# Calculated density and volume per atom of crystals with the Heusler structure

The following table holds 12 crystals with the Heusler structure. For each of them the density and volume per atom were calculated with PET-MAD-S 1.6, and the program used was UPET 0.3.1.

<table>
<tr><th>crystal</th><th>density (g/cm³)</th><th>volume per atom (Å³)</th></tr>
<tr><td>LiPd2Ge</td><td>8.9</td><td>13.69</td></tr>
<tr><td>TiTaCu2</td><td>10.2</td><td>14.56</td></tr>
<tr><td>TiTaRu2</td><td>11.7</td><td>15.26</td></tr>
<tr><td>TiTaRe2</td><td>15.9</td><td>15.74</td></tr>
<tr><td>ScInCu2</td><td>7.4</td><td>16.03</td></tr>
<tr><td>LiIn2Pd</td><td>8.1</td><td>17.63</td></tr>
<tr><td>ScAlAg2</td><td>6.8</td><td>17.67</td></tr>
<tr><td>AuPd2Bi</td><td>14.0</td><td>18.30</td></tr>
<tr><td>ScInAg2</td><td>8.1</td><td>19.16</td></tr>
<tr><td>ScInAu2</td><td>11.9</td><td>19.28</td></tr>
<tr><td>Li2CdSb</td><td>5.3</td><td>19.35</td></tr>
<tr><td>CdAg2Sn</td><td>9.2</td><td>20.14</td></tr>
</table>

If we sort the crystals by density, their volume per atom follows no clear pattern. Dividing the mean atomic mass (in u) by the volume per atom (in Å³) and multiplying by 1.6605 gives the density in g/cm³. The mean volume per atom is 15.19 Å³ for the 3 crystals that contain tantalum and 17.92 Å³ for all the others.